**Point defects in crystals that contain arsenic: outward shift of the neighbours and defect formation energy**

Below are 9 point defects in crystals that contain arsenic. For each one, the table shows the outward shift of the neighbours and defect formation energy that come out of our SevenNet-l3i5 calculations in SevenNet 0.13.0.

```
crystal     crystal structure                                                               defect  mean outward shift of neighbours (Å)  defect formation energy (eV)
Ga2AsP                  P-4m2                                   As-on-P antisite, cell of 32 atoms                                   0.1                          0.14
Ga4AsPN2                 P3m1                                   Ga-on-P antisite, cell of 32 atoms                                   0.1                          1.61
RbZn4As3               P4/mmm                                         Rb vacancy, cell of 31 atoms                                   0.0                          1.66
AlGa2As3                 P3m1          Ga-on-As antisite (next to 1 Al and 3 Ga), cell of 54 atoms                                   0.0                          1.62
ZnSiSbAs                  R3m                                  Si-on-As antisite, cell of 28 atoms                                   0.0                          1.38
In8As7P                    R3                    As-on-In antisite (site 1 of 4), cell of 32 atoms                                  -0.1                          0.61
AlInAsP                    Cc                                         As vacancy, cell of 31 atoms                                  -0.2                          2.79
In2AsP                    R3m  P vacancy, +3% biaxial strain in the (0001) plane, cell of 27 atoms                                  -0.3                          1.99
GaIn3As2P2               P3m1                 As vacancy (next to 1 Ga and 3 In), cell of 31 atoms                                  -0.3                          1.94
```

Defect formation energy and outward shift of the neighbours tend to pull in opposite directions here: a higher defect formation energy usually comes with a smaller outward shift of the neighbours. Compare the Ga-on-P antisite in Ga4AsPN2 with the As-on-In antisite in In8As7P. With 1.61 eV against 0.61 eV, the Ga-on-P antisite in Ga4AsPN2 has the higher defect formation energy, yet its outward shift of the neighbours of 0.1 Å comes out larger than the -0.1 Å we find for the As-on-In antisite in In8As7P. Of all these crystals, the As-on-P antisite in Ga2AsP shows the lowest defect formation energy at 0.14 eV, while the As vacancy in AlInAsP reaches 2.79 eV, the highest defect formation energy here.

All defects here carry no charge. Their energies refer to atoms exchanged with the pure elements.